The following table holds calculated values. It gives the band gaps for 11 crystals of space group R-3m. The calculations used HSE03 in VASP 6.6.1. Before these calculations, the structures were relaxed with another method. That method was PBE+D3(BJ). The formula of each crystal gives its mean atomic mass. No calculation is involved in that value.

| crystal | band gap (eV) | mean atomic mass (u) |
|---|---|---|
| Bi2Te3 | 0.45 | 160.2 |
| Bi2Se3 | 0.46 | 131.0 |
| Bi2S3 | 0.94 | 102.8 |
| Sb10Te3 | 0.00 | 123.1 |
| CdI2 | 2.76 | 122.1 |
| CdBr2 | 3.73 | 90.7 |
| CdCl2 | 4.61 | 61.1 |
| Sb2Te3 | 0.00 | 125.3 |
| Y2Se3 | 2.12 | 82.9 |
| HfIN | 1.56 | 106.5 |
| Sb10Se3 | 0.00 | 111.9 |

The table shows a tendency. The band gap mostly falls as the mean atomic mass grows. Bi2Se3 and Sb10Se3 go against this tendency. The mean atomic mass of Bi2Se3 is higher, at 131.0 u against 111.9 u. Yet its band gap is larger, at 0.46 eV against 0.00 eV. The 3 crystals that contain cadmium have a mean band gap of 3.70 eV. The remaining crystals have a mean of 0.69 eV. Compare Sb10Te3 with CdI2. Their mean atomic mass is close, at 123.1 u and 122.1 u. Their band gap is clearly different, at 0.00 eV and 2.76 eV. In the series Bi2S3 0.94 eV, Bi2Se3 0.46 eV, Bi2Te3 0.45 eV, one element is replaced by the next one down its group. The band gap decreases with each step.